Calculated band gaps of crystals that contain sulfur

Calculated values of band gaps for 12 crystals that contain sulfur follow. Method: TASK. Program: VASP 6.6.1. All structures had been relaxed with rev-vdW-DF2 prior to the calculations. The column of mean atomic mass comes from the chemical formula alone.

<table>
<tr><th>crystal</th><th>mean atomic mass (u)</th><th>band gap (eV)</th></tr>
<tr><td>VS2 (R3m)</td><td>38</td><td>0.00</td></tr>
<tr><td>Ag2C2SN2O (Pm)</td><td>39</td><td>2.81</td></tr>
<tr><td>Au2C2SN2O (Pm)</td><td>62</td><td>2.29</td></tr>
<tr><td>AlSiS (R-3m)</td><td>29</td><td>1.56</td></tr>
<tr><td>Zr2SeS3 (P3m1)</td><td>60</td><td>0.60</td></tr>
<tr><td>SO2 (Aea2)</td><td>21</td><td>3.11</td></tr>
<tr><td>Mo2SeS3 (P3m1)</td><td>61</td><td>0.94</td></tr>
<tr><td>Sn2SeS3 (P3m1)</td><td>69</td><td>0.00</td></tr>
<tr><td>TaS2 (R3m)</td><td>82</td><td>0.00</td></tr>
<tr><td>Cu2C2SN2O (Pm)</td><td>28</td><td>2.34</td></tr>
<tr><td>Te2S (Fmm2)</td><td>96</td><td>0.00</td></tr>
<tr><td>AsS (C2/c)</td><td>53</td><td>2.05</td></tr>
</table>

In most cases, the band gap is smaller where the mean atomic mass is higher. Compare Au2C2SN2O and VS2: mean atomic mass 62 u against 38 u, band gap 2.29 eV against 0.00 eV. Despite the higher mean atomic mass, Au2C2SN2O has the larger band gap. Down the group, in the series Cu2C2SN2O 2.34 eV, Ag2C2SN2O 2.81 eV, Au2C2SN2O 2.29 eV, the band gap follows no single direction. Averaged over the 4 crystals that contain oxygen, the band gap is 2.64 eV. Averaged over the others, it is 0.64 eV.